For 9 point defects in crystals that contain iron we tabulate the maximum atomic spin moment and density of states near the Fermi level. These are computed results, obtained with PBE using FLEUR MaX-R8.1. Structural relaxation was carried out earlier with PBEsol and not repeated for these calculations.

```
crystal    crystal structure    defect  max. spin moment of an atom (μB)  DOS within 0.4 eV of the Fermi level (states/eV per atom)
Ba2NbFeO6             P4/mmm   16.7% F                               3.4                                                      0.298
Fe3Pt             Cu3Au type  16.7% Mn                               2.9                                                      1.190
FeCoNiPd                Pmmm    25% Ag                               2.9                                                      0.933
FePd                    R-3m  12.5% Ni                               2.9                                                      0.917
MnFe2Ni5                Cmmm    25% Al                               2.8                                                      0.937
Fe5Co2Ni3               P2/m    20% Pt                               2.7                                                      0.962
FeCoNi                  I4mm    20% Zn                               2.5                                                      1.094
Fe3Ge             Cu3Au type    25% As                               2.1                                                      0.950
AlFe2B2                 Cmmm     25% C                               1.3                                                      0.451
```

The maximum atomic spin moment ranges from 1.3 μB for AlFe2B2 with 25% C up to 3.4 μB for Ba2NbFeO6 with 16.7% F. Across the table, the maximum atomic spin moment does not follow the density of states near the Fermi level in any clear way.